Crystals that contain iridium: volume per atom, net spin moment per atom and formation energy

This table holds calculated volume per atom, net spin moment per atom and formation energy for 13 crystals that contain iridium. The method is PBE+U, the program VASP. Mean atomic masses are taken from the formulas, not from the calculations.

```
crystal                volume per atom (Å³)  net moment per atom (μB)  mean atomic mass (u)  formation energy (eV/atom)
Sr2VIrO6 (C2/m)                        12.2                     0.000                  51.4                       −2.46
La2Eu3Al2Ir3 (I2_13)                   25.3                     2.143                 136.4                       −0.54
Mg2NiIrO6 (P2_1/c)                     10.3                     0.078                  39.6                       −1.89
Ba3MnIr2O9 (P6_3/mmc)                  14.3                     0.311                  66.4                       −2.21
Gd2Al9RhIr2 (Cmcm)                     17.0                     0.000                  74.6                       −0.84
Gd4Ni6IrSi6 (Im-3m)                    15.7                     1.728                  78.9                       −0.70
CaCo3Ir4O12 (Im-3)                     10.9                     0.254                  58.9                       −1.38
Li3Mn2IrO6 (C2/m)                       9.8                     0.667                  34.9                       −1.90
SrMn3Ir4O12 (Im-3)                     11.3                     0.550                  60.7                       −1.61
Eu2Pd3IrSi4 (C222)                     18.2                     0.000                  92.8                       −0.78
Sr2NiIrO6 (I4/m)                       12.6                     0.000                  52.2                       −2.10
GdIn4Ir (P2_1/m)                       23.6                     0.000                 134.8                       −0.37
EuGa2Ir2 (P4/nmm)                      19.3                     0.000                 135.2                       −0.57
```

No clear link between net spin moment per atom and volume per atom appears in these data.